**Table of effective electron mass, effective hole mass and band gap for crystals of 5 elements**

Calculations with rSCAN in VASP gave the effective electron mass, effective hole mass and band gap shown below for 8 crystals of 5 elements. The crystal structures were relaxed beforehand with a different method, PBEsol.

\begin{tabular}{lrrr}
\hline
crystal & electron mass (mₑ) & hole mass (mₑ) & band gap (eV) \\
\hline
CaLiSiHO4 (P2\_1) & 0.50 & 1.614 & 5.629 \\
AlGa3In2AsP5 (Cm) & 0.21 & 0.274 & 1.431 \\
Mg3ZnCd2Se3S3 (P31m) & 0.18 & 0.408 & 2.179 \\
AlGa3In2As3P3 (Cm) & 0.11 & 0.221 & 1.164 \\
AlGa3In2As5P (Cm) & 0.08 & 0.169 & 0.829 \\
Rb2LuYMg8Sb8 (C2/m) & 0.28 & 0.211 & 0.570 \\
CaLiGeHO4 (P2\_1) & 0.48 & 1.797 & 4.548 \\
BaSrZrTiO6 (Pmmm) & 0.64 & 1.280 & 2.716 \\
\hline
\end{tabular}

Crystals with a larger band gap mostly have a larger effective hole mass as well. One exception is CaLiSiHO4 against CaLiGeHO4: CaLiSiHO4 has the larger band gap (5.629 eV against 4.548 eV), yet its effective hole mass is smaller (1.614 mₑ against 1.797 mₑ). The band gap ranges from 0.570 eV for Rb2LuYMg8Sb8 to 5.629 eV for CaLiSiHO4.